Sulfur vacancies: gap between filled and empty levels and maximum shift of a host atom

Here are 9 sulfur vacancies with their gap between filled and empty levels and maximum shift of a host atom. Every value comes from an r2SCAN+D3(BJ) calculation in the unnamed code.

```
crystal      crystal structure                                     defect  gap between filled and empty levels (eV)  max. shift of a host atom (Å)
Mo4Te3S5                  P3m1  S vacancy (site 4 of 5), cell of 35 atoms                                      0.00                          0.132
Zr2SeS3                   P3m1  S vacancy (site 3 of 3), cell of 53 atoms                                      0.00                          0.309
MoSeS                    P-6m2                S vacancy, cell of 23 atoms                                      0.09                          0.058
Ti2Sn3Se2S8               P3m1  S vacancy (site 2 of 8), cell of 44 atoms                                      0.19                          0.680
WMo3S8                    Imm2  S vacancy (site 2 of 4), cell of 23 atoms                                      0.25                          0.037
GaIn3Se3S                 P3m1                S vacancy, cell of 31 atoms                                      0.62                          0.226
Al4Se3S                   P3m1                S vacancy, cell of 31 atoms                                      0.75                          0.115
Al3Ga5Se4S4               P3m1  S vacancy (site 2 of 4), cell of 47 atoms                                      0.87                          0.255
WMo2S6                       –         S vacancy, sheet, cell of 35 atoms                                      1.19                          0.093
```

There is no clear pattern between gap between filled and empty levels and maximum shift of a host atom across these crystals. The S vacancy in Ti2Sn3Se2S8 has the largest maximum shift of a host atom in the table, 0.680 Å, while the S vacancy in WMo3S8 has the smallest, 0.037 Å.